# Table of elastic constant C11 and band gap for crystals that contain selenium

For 15 crystals that contain selenium, the elastic constant C11 and band gap were calculated with LDA, using SIESTA 5.4.2. The results are given in the table below. As a rule, the band gaps obtained with LDA fall below the measured values.

\begin{tabular}{lrrr}
\hline
crystal & structure & C11 (GPa) & band gap (eV) \\
\hline
HfTeSe & P3m1 & 99.6 & 0.000 \\
SnTeSe & P3m1 & 87.9 & 0.000 \\
Sn3Te2Se & P-3m1 & 97.0 & 0.000 \\
InAgSe2 & R-3m & 121.6 & 0.000 \\
WSe3 & P6/mmm & 128.9 & 0.000 \\
TiTeSe & P3m1 & 111.3 & 0.000 \\
ZrTeSe & P3m1 & 92.7 & 0.000 \\
InSe & R3m & 70.7 & 0.157 \\
Cd2TeSe & R3m & 76.5 & 0.179 \\
Cd2TeSe & P-4m2 & 78.8 & 0.470 \\
ZnCd2Se3 & P3m1 & 93.2 & 0.638 \\
MgHgSe2 & P-4m2 & 81.6 & 0.722 \\
KNaSe & P4/nmm & 38.4 & 2.062 \\
LiAl2AgSe4 & I-4 & 69.2 & 2.175 \\
CsLiSe & P4/nmm & 47.9 & 2.431 \\
\hline
\end{tabular}

Crystals with a larger band gap tend to have a lower elastic constant C11. The tendency does not hold for every pair. For ZnCd2Se3, the band gap is larger than for InSe (0.638 eV and 0.157 eV), but the elastic constant C11 is higher (93.2 GPa and 70.7 GPa). Similarly, MgHgSe2 and Cd2TeSe (R3m) do not conform. The band gap of MgHgSe2, 0.722 eV, is larger than the 0.179 eV of Cd2TeSe (R3m). Even so, the elastic constant C11 of MgHgSe2 (81.6 GPa) is higher than that of Cd2TeSe (R3m) (76.5 GPa).